### Computed mean nearest-neighbour distance and density for crystals that contain selenium

For 11 crystals that contain selenium, we calculated the mean nearest-neighbour distance and density. The calculations used vdW-DF-cx and were carried out in SIESTA 5.4.2. The calculations did not produce the mean atomic mass. It follows from the formula of each crystal.

```
crystal	mean atomic mass (u)	mean nearest-neighbour distance (Å)	density (g/cm³)
LiAlSe2 (R3m)	48.0	2.38	3.4
Mg5Zn3Se7S (R3m)	56.4	2.52	3.7
TaNbSe5 (Cmcm)	95.5	2.44	4.1
AlAgSe2 (R3m)	73.2	2.44	4.8
AlTlCu2SeS3 (P1)	66.7	2.35	5.2
Sb2Te2Se (R3m)	115.5	2.99	6.2
WSnSe4 (P2/m)	103.1	2.59	7.1
PdSe2 (Pbca)	88.1	2.54	7.2
TaMoTeSe3 (P3m1)	106.9	2.61	8.0
WTeSe (P6_3mc)	130.1	2.63	9.5
OsSe2 (Pa-3)	116.1	2.50	10.5
```

The mean nearest-neighbour distance is largest for Sb2Te2Se (2.99 Å) and smallest for AlTlCu2SeS3 (2.35 Å). In most cases, the crystals with the higher mean atomic mass also show the larger mean nearest-neighbour distance. OsSe2 and WSnSe4 break the pattern. The mean atomic mass of OsSe2, 116.1 u, is higher than the 103.1 u of WSnSe4. Even so, its mean nearest-neighbour distance is smaller: 2.50 Å against 2.59 Å. One more pair runs against the pattern, TaNbSe5 and Mg5Zn3Se7S. Of the two, TaNbSe5 has the higher mean atomic mass, 95.5 u against 56.4 u. Its mean nearest-neighbour distance is still smaller, at 2.44 Å compared with 2.52 Å for Mg5Zn3Se7S.